# Calculated formation energy, density and volume per atom of crystals that contain tungsten

The following table reports calculated formation energy, density and volume per atom for 8 crystals that contain tungsten. The calculations were made with PET-MAD-S 1.6, and UPET was used throughout. The mean atomic mass is listed for reference. It was not computed. It is fixed by the formula.

```
crystal             formation energy (eV/atom)  density (g/cm³)  mean atomic mass (u)  volume per atom (Å³)
W2Mo (Cmmm)                             -0.006            16.17                154.54                 15.87
Nb2W3 (C2/m)                            -0.041            14.62                147.47                 16.74
Ta3WN2 (Imm2)                           -0.753            16.14                125.78                 12.94
TaWCN (Cm)                              -0.638            15.15                 97.70                 10.71
WMoN2 (Pnnm)                            -0.408            12.80                 76.95                  9.98
WMoC2 (Pmm2)                            -0.207            12.04                 75.95                 10.48
Nb3WC4 (Pm-3m)                          -0.453             9.56                 63.83                 11.09
Zr2Ti2NbWN6 (P3m1)                      -1.457             8.25                 53.25                 10.72
```

Now compare density and mean atomic mass. Crystals with a higher density mostly have a higher mean atomic mass as well. This is a tendency, not a strict rule. The trend does not hold for every pair. Compare Ta3WN2 with Nb2W3. The density of Ta3WN2 is 16.14 g/cm³, that of Nb2W3 is 14.62 g/cm³. But the mean atomic mass of Ta3WN2 is lower, at 125.78 u against 147.47 u. Why is Nb2W3 the less dense one? Its atoms are heavier, so mass does not explain it. The volume does. Each atom of Nb2W3 occupies 16.74 Å³, against 12.94 Å³ in Ta3WN2. Start with the extremes. W2Mo has the highest density in the table, at 16.17 g/cm³. Zr2Ti2NbWN6 has the lowest, at 8.25 g/cm³.